The table below lists mean nearest-neighbour distance and surface energy for 10 films with (001) faces, calculated with AM05 in SIESTA.

```
crystal       crystal structure    film  mean nearest-neighbour distance (Å)  surface energy (J/m²)
ZrHfO4(001)                P2_1  10.5 Å                               2.0205                  2.573
Hf3C2N(001)              I4/mmm  13.7 Å                               2.2200                  2.045
Ta2ZnO6(001)           P4_2/mnm   9.2 Å                               1.8703                  1.844
NiCu2Sn(001)               Cmcm   8.7 Å                               2.5377                  1.487
YNbO4(001)                 P2/c  10.5 Å                               1.9462                  0.988
CaBi2(001)                 Cmcm   6.8 Å                               3.2712                  0.693
MgS(001)              rock salt  10.4 Å                               2.5570                  0.491
PbF2(001)                  Pnma   3.9 Å                               2.3455                  0.232
RbF(001)              rock salt  17.2 Å                               2.8073                  0.177
NaBr(001)             rock salt  11.9 Å                               2.9781                  0.124
```

Crystals with a higher surface energy tend to have a smaller mean nearest-neighbour distance, though not without exceptions. Compare ZrHfO4(001) with Ta2ZnO6(001): surface energy 2.573 J/m² against 1.844 J/m², so ZrHfO4(001) has the higher surface energy. Its mean nearest-neighbour distance, 2.0205 Å, is still larger than the 1.8703 Å of Ta2ZnO6(001).

Hf3C2N(001) and YNbO4(001) are another exception: Hf3C2N(001) has the higher surface energy (2.045 J/m² against 0.988 J/m²), yet its mean nearest-neighbour distance is larger (2.2200 Å against 1.9462 Å). Mean nearest-neighbour distance ranges from 1.8703 Å for Ta2ZnO6(001) to 3.2712 Å for CaBi2(001).